**Table of calculated electron affinity and band gap for films that contain oxygen**

Listed below are the electron affinity and band gap of 8 films that contain oxygen, as calculated with PBE using GPAW.

| crystal | crystal structure | film | electron affinity (eV) | band gap (eV) |
|---|---|---|---|---|
| ZrTiO4(010) | P2_12_12 | 12.8 Å | 3.90 | 2.744 |
| TiSiO4(100) | Cmmm | 15.7 Å | 6.55 | 0.944 |
| SiO2(100) | C222_1 | 4.4 Å | 2.97 | 5.366 |
| Ge6P2N4O3(110) | – | 9 Å, P at the surface | 4.98 | 0.536 |
| HfO2(001) | rutile | 4.9 Å | 2.21 | 2.527 |
| AlInO3(001) | C2/m | 11.7 Å | 5.42 | 0.918 |
| Ba2LaNbO6(010) | C2/m | 12.3 Å | 2.46 | 2.505 |
| ZnCdO2(11-20) | R3m | 5.1 Å | 4.60 | 1.079 |

Of the crystals listed, SiO2(100) has the largest band gap (5.366 eV) and Ge6P2N4O3(110) the smallest band gap (0.536 eV). The band gaps and electron affinities in the table are broadly anticorrelated: crystals with a larger band gap mostly show a smaller electron affinity. One deviation from the trend is found when ZrTiO4(010) is compared with Ba2LaNbO6(010): with a larger band gap (2.744 eV against 2.505 eV), ZrTiO4(010) nevertheless has an electron affinity that is larger (3.90 eV against 2.46 eV).